## Bulk modulus and density of crystals of two elements

The table lists 10 crystals of two elements. For each, it gives the bulk modulus and density. All values were calculated with PBEsol in VASP.

| crystal | bulk modulus (GPa) | density (g/cm³) |
|---|---|---|
| NbV (CsCl type) | 186 | 7.82 |
| AlSb (Pa-3) | 54 | 4.65 |
| Cs3Ba (Fm-3m) | 3 | 2.45 |
| Au2Sb (cubic Laves) | 127 | 14.14 |
| Nb2Mo (Fmmm) | 211 | 9.35 |
| CuBr (rock salt) | 67 | 6.53 |
| Al5Ru (I4/mcm) | 111 | 3.98 |
| NbTe2 (CdI2 type) | 41 | 7.59 |
| NaGe2 (CdI2 type) | 34 | 4.01 |
| CuCl (wurtzite) | 62 | 4.43 |

Among these crystals, Au2Sb has the highest density. Cs3Ba has the lowest one. The density and the bulk modulus tend to rise together. A higher density usually comes with a higher bulk modulus. Some crystals may not follow. Not every pair fits. NbTe2 has the higher density, 7.59 g/cm³ compared with 3.98 g/cm³ for Al5Ru. Its bulk modulus, 41 GPa, is lower than the 111 GPa of Al5Ru.